# Band gap and refractive index of crystals that contain selenium

The table below lists the band gap and refractive index of 15 crystals that contain selenium, calculated with r2SCAN in the unnamed code. No calculation was needed for the mean atomic mass, which is obtained from the formula.

```
crystal         structure  mean atomic mass (u)  band gap (eV)  long-wavelength refractive index
SnSe2              C222_1                 92.22            1.2                              2.53
Cd2PbSe2S           I-4m2                103.67            1.4                              2.56
Ga2HgSe2             R-3m                 99.60            1.6                              2.62
MgCu2SiSe2S2         Fmm2                 50.19            1.7                              2.57
MgCd2Se2S           I-4m2                 73.19            1.8                              2.30
ZnSe          zinc blende                 72.18            1.9                              2.53
ZnSe             wurtzite                 72.18            1.9                              2.51
Ga4Te2Se3S             Cm                 80.31            2.1                              2.48
Ga4Te2SeS3             Cm                 70.92            2.4                              2.44
MgZnTeSe               Cc                 74.06            2.4                              2.40
BaSe            rock salt                108.15            2.4                              2.18
Zn3Be3TeSe5            Cm                 62.14            2.5                              2.50
Li2In2SeS3             C2                 52.33            2.5                              2.19
Mg4Te3Se               Pm                 69.87            2.7                              2.20
SeO2           P2_12_12_1                 36.99            3.8                              1.94
```

Of the crystals in the table, Ga2HgSe2 has the highest refractive index (2.62) and SeO2 the lowest refractive index (1.94). Crystals with a larger band gap tend to have a lower refractive index, although the trend is not perfect. Zn3Be3TeSe5 and MgCd2Se2S go against this tendency. The band gap is larger for Zn3Be3TeSe5 (2.5 eV) than for MgCd2Se2S (1.8 eV), whereas the refractive index of Zn3Be3TeSe5, 2.50, is higher than that of MgCd2Se2S, 2.30. Another pair that breaks the pattern is MgCu2SiSe2S2 and SnSe2. Although MgCu2SiSe2S2 has the larger band gap, at 1.7 eV compared with 1.2 eV, its refractive index of 2.57 is higher than that of SnSe2, which is 2.53.